# Films that contain aluminium and their calculated work function and density of states near the Fermi level

What follows is a table of 12 films that contain aluminium together with their work function and density of states near the Fermi level, each value calculated with optB88-vdW in SIESTA. The geometries entering the workflow had already been relaxed using PBEsol, not the method of the property calculations.

| crystal | crystal structure | film | work function (eV) | DOS within 0.2 eV of the Fermi level (states/eV per atom) |
|---|---|---|---|---|
| AlNi3(111) | Cu3Au type | 4.1 Å | 4.773 | 1.20 |
| TiAlRu2(110) | Heusler | 8.5 Å | 4.529 | 0.67 |
| Al2CoNi(100) | P2_1 | 9.1 Å | 4.490 | 0.59 |
| Al6Co(100) | I4/mmm | 5.6 Å | 4.050 | 0.49 |
| MgAl2Cu2(010) | – | 9 Å, Mg at the surface | 3.335 | 0.40 |
| Al2NiRh(110) | P4/mmm | 8.3 Å | 4.705 | 0.39 |
| Al3Cu2(010) | – | 9 Å, Al at the surface | 4.050 | 0.37 |
| Al3Ni(010) | Pnma | 11.0 Å | 3.819 | 0.34 |
| Al5Mo(10-10) | P6_322 | 12.7 Å | 3.991 | 0.33 |
| AlPd(110) | CsCl type | 12.9 Å | 4.714 | 0.33 |
| Al2Ni(100) | – | 8 Å, Al at the surface | 4.459 | 0.32 |
| Al3Cu2Ir(010) | Cmmm | 18.8 Å | 4.724 | 0.32 |

Looking at the work function column, AlNi3(111) stands at the top with 4.773 eV, whereas MgAl2Cu2(010), at 3.335 eV, has the smallest work function of the table. No clear connection between the work function and the density of states near the Fermi level can be seen in these results. For AlNi3(111) and Al3Cu2Ir(010), the work function is almost equal, at 4.773 eV and 4.724 eV, whereas the density of states near the Fermi level is clearly different, at 1.20 states/eV per atom and 0.32 states/eV per atom.